### Overview of density of states near the Fermi level and maximum shift of a host atom for gallium interstitials

The table below gives the density of states near the Fermi level and maximum shift of a host atom of 7 gallium interstitials, all calculated with PBEsol in GPAW 26.7.0.

| crystal | crystal structure | defect | DOS within 0.4 eV of the Fermi level (states/eV per atom) | max. shift of a host atom (Å) |
|---|---|---|---|---|
| Ga2Cu | P4/mmm | Ga interstitial, cell of 25 atoms | 0.26 | 0.204 |
| Ga3Sb2As | P3m1 | Ga interstitial, cell of 25 atoms | 0.13 | 0.141 |
| Al11Ga | Amm2 | Ga interstitial, cell of 37 atoms | 0.41 | 0.664 |
| YGa2 | P6/mmm | Ga interstitial, cell of 25 atoms | 0.35 | 1.231 |
| SrAl2Ga2 | Imm2 | Ga interstitial, cell of 26 atoms | 0.31 | 1.143 |
| Ga2SbAs | P3m1 | Ga interstitial, cell of 37 atoms | 0.19 | 0.144 |
| Hf5Ga3 | P6_3/mcm | Ga interstitial, cell of 33 atoms | 0.78 | 0.257 |

The Ga interstitial in Hf5Ga3 has the highest density of states near the Fermi level in the table, at 0.78 states/eV per atom, and the Ga interstitial in Ga3Sb2As the lowest, at 0.13 states/eV per atom. If you compare two crystals, the one with the higher density of states near the Fermi level usually has the larger maximum shift of a host atom as well. Take the Ga interstitial in Hf5Ga3 and the Ga interstitial in YGa2, which do not fit: the density of states near the Fermi level of the Ga interstitial in Hf5Ga3 is higher (0.78 states/eV per atom, against 0.35 states/eV per atom for the Ga interstitial in YGa2), whilst its maximum shift of a host atom is smaller (0.257 Å, against 1.231 Å).